For 10 crystals with the zinc-blende structure, the table gives the lattice parameter a and density as calculated with revPBE+D4 in GPAW. Mean atomic masses are given by the formula of each crystal and are not calculated results.

| crystal | a (Å) | mean atomic mass (u) | density (g/cm³) |
|---|---|---|---|
| BeS | 4.810 | 21 | 2.5 |
| GaF | 5.611 | 44 | 3.3 |
| CdTe | 6.489 | 120 | 5.8 |
| MnS | 4.910 | 43 | 4.9 |
| CuI | 5.985 | 95 | 5.9 |
| BeSe | 5.114 | 44 | 4.4 |
| BAs | 4.734 | 43 | 5.4 |
| YN | 5.220 | 51 | 4.8 |
| BeTe | 5.581 | 68 | 5.2 |
| HgSe | 6.181 | 140 | 7.9 |

A higher mean atomic mass is, for the most part, accompanied by a larger lattice parameter a. Compare YN and GaF: the first has the higher mean atomic mass, 51 u against 44 u, but its lattice parameter a is smaller, 5.220 Å against 5.611 Å.